The table below lists the transverse speed of sound, elastic constant C12 and elastic constant C33 of 7 crystals of space group R3m, all calculated with PET-OMat-S in UPET.

<table>
<tr><th>crystal</th><th>transverse speed of sound (km/s)</th><th>C12 (GPa)</th><th>C33 (GPa)</th></tr>
<tr><td>InAuSb2</td><td>0.98</td><td>37.78</td><td>52</td></tr>
<tr><td>GeTe</td><td>1.82</td><td>20.02</td><td>30</td></tr>
<tr><td>Ga5As4P</td><td>2.86</td><td>36.42</td><td>131</td></tr>
<tr><td>Al2Ga3As4P</td><td>3.08</td><td>38.69</td><td>135</td></tr>
<tr><td>Si5Sn2</td><td>3.34</td><td>36.90</td><td>135</td></tr>
<tr><td>Hf3V2CN4</td><td>3.56</td><td>149.26</td><td>404</td></tr>
<tr><td>Si9Pb</td><td>3.60</td><td>39.90</td><td>147</td></tr>
</table>

Where the elastic constant C33 is higher, the transverse speed of sound is mostly higher as well, though not in every case. It does not hold for InAuSb2 against GeTe: elastic constant C33 52 GPa against 30 GPa, but transverse speed of sound 0.98 km/s against 1.82 km/s, so the transverse speed of sound of InAuSb2 is lower. The transverse speed of sound is highest for Si9Pb (3.60 km/s) and lowest for InAuSb2 (0.98 km/s).